Maximum atomic spin moment and gap between filled and empty levels of point defects in crystals that contain oxygen

For 12 point defects in crystals that contain oxygen I have put together the maximum atomic spin moment and gap between filled and empty levels below. None of these numbers are measured. They come from HSE06 calculations run in VASP. Before these calculations, the structures were relaxed with PBEsol, which is a different method from the one used for the values here.

```
crystal    crystal structure                                                             defect  max. spin moment of an atom (μB)  gap between filled and empty levels (eV)
SrTiO3      cubic perovskite                                         Gd-doped, cell of 40 atoms                             6.846                                       0.0
LaAlO3                  R-3c                                         Er-doped, cell of 40 atoms                             2.951                                       5.0
VSeO4                 P2_1/c                                                           6.25% Cl                             1.433                                       0.0
BaNiO3                P6_3mc                                         Au-doped, cell of 30 atoms                             0.804                                       1.3
ZrO2                    Ccce  Nb-doped, +2% biaxial strain in the (110) plane, cell of 24 atoms                             0.781                                       1.8
HfO2                P4_2/mnm                                          C-doped, cell of 24 atoms                             0.775                                       0.0
BaO2                  I4/mmm                                                              10% F                             0.713                                       1.7
GeSnO4                  Pnc2                                       Ge vacancy, cell of 23 atoms                             0.669                                       1.2
MoO3                  P2_1/c                                          Y-doped, cell of 32 atoms                             0.655                                       0.9
HfSiO4                 P-6m2                                          N-doped, cell of 36 atoms                             0.566                                       2.5
BaSrTi2O6                R3m                                                            16.7% N                             0.566                                       0.4
AlGaCu2O4              P-3m1                                         Hg-doped, cell of 32 atoms                             0.109                                       0.0
```

If you sort the crystals by maximum atomic spin moment, the gap between filled and empty levels jumps around without any clear trend. The maximum atomic spin moment is largest for Gd-doped SrTiO3 (6.846 μB) and smallest for Hg-doped AlGaCu2O4 (0.109 μB).